Each row of the table is one of 11 films with (11-20) faces that contain germanium, and the columns give the mean nearest-neighbour distance, ionisation energy and surface energy. All values come from calculations with r2SCAN, run in the unnamed code.

| crystal | crystal structure | film | mean nearest-neighbour distance (Å) | ionisation energy (eV) | surface energy (J/m²) |
|---|---|---|---|---|---|
| ZnGeN2(11-20) | R3m | 4.8 Å | 1.8209 | 5.75 | 1.500 |
| ZnGeO3(11-20) | R-3 | 5.0 Å | 1.8472 | 7.32 | 1.250 |
| MgGeN2(11-20) | P3m1 | 12.8 Å | 1.8547 | 4.85 | 1.174 |
| Si2GeC(11-20) | P3m1 | 3.5 Å | 1.9148 | 4.73 | 0.412 |
| Si3Ge2SnC2(11-20) | P3m1 | 3.6 Å | 2.0153 | 5.13 | 0.735 |
| Si3Ge4C(11-20) | R3m | 7.5 Å | 2.2140 | 4.90 | 0.849 |
| GeSn3C2(11-20) | P3m1 | 7.6 Å | 2.2263 | 4.59 | 0.880 |
| Ge2Sn3C(11-20) | P3m1 | 4.1 Å | 2.3515 | 4.70 | 0.517 |
| Ti2Pt2SiGe(11-20) | R3m | 4.2 Å | 2.4413 | 4.22 | 2.064 |
| CaSiGe(11-20) | R3m | 9.8 Å | 2.5977 | 3.25 | 1.020 |
| La3ScGe3(11-20) | P-6m2 | 9.4 Å | 2.8459 | 3.03 | 1.050 |

ZnGeO3(11-20) has the highest ionisation energy in this set, 7.32 eV, while La3ScGe3(11-20) has the lowest, 3.03 eV. There is a tendency, with some exceptions, for the mean nearest-neighbour distance to be smaller in crystals where the ionisation energy is higher. Compare Si3Ge2SnC2(11-20) with MgGeN2(11-20). Although Si3Ge2SnC2(11-20) has the higher ionisation energy (5.13 eV, against 4.85 eV for MgGeN2(11-20)), its mean nearest-neighbour distance of 2.0153 Å is larger than the 1.8547 Å of MgGeN2(11-20). Si2GeC(11-20) and Ge2Sn3C(11-20) have nearly the same ionisation energy (4.73 eV and 4.70 eV), but clearly different values of the mean nearest-neighbour distance: 1.9148 Å and 2.3515 Å.